Crystals of four elements: computed band gaps

We calculated band gaps for 10 crystals of four elements with HSE06@PBE in GPAW, and the results are collected in the table below. All structures used here come from an earlier relaxation with PBE. The mean atomic mass column is worked out from the formula and is not an output of the calculations.

| crystal | band gap (eV) | mean atomic mass (u) |
|---|---|---|
| Cs2Ge2Br3Cl3 (P-4m2) | 1.63 | 76 |
| Al3Ga2As3P2 (Cm) | 2.09 | 51 |
| ZrSi4GeN8 (R3m) | 2.63 | 28 |
| La3LuCl4O4 (I4mm) | 6.56 | 66 |
| MgZn2Sn3O6 (P3m1) | 2.02 | 51 |
| Ba2TaBiO6 (Fm-3m) | 3.87 | 76 |
| Zn4CdSe4S (Imm2) | 2.05 | 72 |
| KAg2AsO4 (I-42m) | 1.73 | 49 |
| Al2GaSb2P (P3m1) | 0.69 | 66 |
| SrSn2PbO6 (P4mm) | 2.65 | 63 |

There is no obvious pattern connecting band gap with mean atomic mass in the table. Of all the crystals listed, La3LuCl4O4 has the largest band gap (6.56 eV) and Al2GaSb2P the smallest (0.69 eV).